**Computed Fermi velocities for a set of crystals of two elements**

The table below lists the Fermi velocities of 10 crystals of two elements, as calculated with PBEsol in Elk 10.4.9. These calculations start from structures relaxed in a preceding step with r2SCAN. The mean atomic mass is taken from the chemical formula and does not depend on the calculations.

\begin{tabular}{lrr}
\hline
crystal & mean Fermi velocity (×10⁵ m/s) & mean atomic mass (u) \\
\hline
TiS (WC type) & 2.269 & 40 \\
TiIn2 (I4/mmm) & 3.494 & 93 \\
PtRu3 (Imm2) & 3.857 & 125 \\
TiPt (CsCl type) & 3.996 & 121 \\
TiSi (Cmmm) & 4.319 & 38 \\
ZnTe (NiAs type) & 5.220 & 96 \\
HgSe (rock salt) & 6.625 & 140 \\
YSe (rock salt) & 8.225 & 84 \\
AlPt (CsCl type) & 10.063 & 111 \\
BP (WC type) & 14.469 & 21 \\
\hline
\end{tabular}

Among all entries, BP shows the highest Fermi velocity and TiS the lowest Fermi velocity, with values of 14.469 ×10⁵ m/s and 2.269 ×10⁵ m/s respectively. No clear connection between the mean atomic mass and the Fermi velocity can be seen in these results. For the 4 entries that contain titanium, the Fermi velocity averages 3.519 ×10⁵ m/s, compared with 8.076 ×10⁵ m/s for all other entries.